Tabulated basal-plane lattice thermal conductivity at 300 K and minimum optical phonon frequency for crystals of space group R3m

Calculated values of the basal-plane lattice thermal conductivity at 300 K and minimum optical phonon frequency are given below for 10 crystals of space group R3m. They were obtained with PBEsol, using VASP 6.6.1. No calculation enters the mean atomic mass, which is fixed by the formula of each crystal.

```
crystal,basal-plane lattice thermal conductivity at 300 K (W/(m K)),min. optical phonon at Γ (cm⁻¹),mean atomic mass (u)
TiSiC2,130.39,164.73,25.0
ScAl2InN4,10.53,122.53,33.7
AlInO3,30.50,179.89,38.0
Zn2BeS3,23.23,69.22,39.3
AlInP2,40.09,75.26,50.9
Al5Sb3P2,22.57,39.63,56.2
Ga3In2As2P3,17.95,37.18,68.2
CuGeAsSe,14.53,52.54,72.5
AlGa3InAs5,20.23,37.52,72.6
In5Sb3P2,8.65,25.26,100.1
```

Crystals with a higher mean atomic mass tend to have a lower minimum optical phonon frequency. Comparison of AlInO3 with TiSiC2 shows a departure from this pattern. The mean atomic mass of AlInO3 is higher (38.0 u compared with 25.0 u), whereas its minimum optical phonon frequency is higher (179.89 cm⁻¹ compared with 164.73 cm⁻¹). A mean minimum optical phonon frequency of 44.33 cm⁻¹ is obtained for the 4 crystals that contain phosphorus, as compared with 104.41 cm⁻¹ for the others.